Work function and density of states near the Fermi level of films that contain vanadium

This table holds 8 films that contain vanadium. The work function and density of states near the Fermi level shown for each were calculated with PBEsol in Quantum ESPRESSO 7.5.

| crystal | crystal structure | film | work function (eV) | DOS within 0.2 eV of the Fermi level (states/eV per atom) |
|---|---|---|---|---|
| VO2(001) | rutile | 4.2 Å | 4.8 | 0.363 |
| TiVO4(010) | Cmmm | 13.0 Å | 5.3 | 0.373 |
| V2N3(10-10) | P-3m1 | 4.8 Å | 3.9 | 0.366 |
| VCoSi(010) | Pnma | 5.3 Å | 4.8 | 1.438 |
| ZrVC2(001) | – | 8 Å, Zr at the surface | 4.4 | 0.478 |
| V4Al2Fe5Cu(101) | – | 11 Å, Cu at the surface | 4.1 | 0.765 |
| TaVO4(100) | Cmmm | 6.6 Å | 4.5 | 0.311 |
| VCrW(001) | – | 13 Å, Cr at the surface | 4.5 | 0.885 |

In this table, density of states near the Fermi level and work function are not related in any clear way. The 3 crystals that contain oxygen have a mean work function of 4.9 eV. For the others the mean is 4.3 eV.